**Computed volumes per atom in crystals of space group Cmcm**

The table below lists the volumes per atom of 12 crystals of space group Cmcm, which I calculated with PBE in the unnamed code. The mean atomic mass was not a result of the calculations but followed from the formula. Measured volumes are usually slightly smaller than those from PBE, so its densities come out slightly too low.

```
crystal   mean atomic mass (u)  volume per atom (Å³)
KF                          29                  19.7
Au                         197                  18.0
NaI                         75                  40.0
WSn                        151                  19.9
K                           39                  77.1
NaH                         12                  15.9
WS                         108                  19.8
ZnW                        125                  16.1
Cd                         112                  23.9
Sc5SbSe2                    63                  20.6
CaH                         21                  18.0
SeO                         47                  22.8
```

The volume per atom ranged from 15.9 Å³ for NaH up to 77.1 Å³ for K. There was no clear trend between the mean atomic mass and the volume per atom in this set.